Below, the table shows the density and mean nearest-neighbour distance of 7 crystals that contain carbon, as we calculate them with SevenNet-0 in SevenNet. The mean atomic mass does not come from the calculations. It follows directly from the chemical formula.

```
crystal      structure  density (g/cm³)  mean atomic mass (u)  mean nearest-neighbour distance (Å)
TiSiC2          P6_3mc             3.58                 24.99                               1.9227
Si5Ge2C            R3m             3.44                 37.21                               2.2060
NbAlC           P4/nmm             5.65                 43.97                               2.0478
Sc2Al3Mo4C3       Cmcm             5.68                 49.22                               2.2809
ZrSn3C4          P-43m             6.24                 61.92                               2.2026
W5MoSi3C3         P31m            12.25                 94.62                               2.2969
Hf2CN           P4/mmm            13.14                 95.75                               2.2946
```

Crystals with a higher mean atomic mass tend to have a larger mean nearest-neighbour distance as well. NbAlC does not follow this trend. Its mean atomic mass is higher than that of Si5Ge2C (43.97 u against 37.21 u), but its mean nearest-neighbour distance is smaller (2.0478 Å against 2.2060 Å).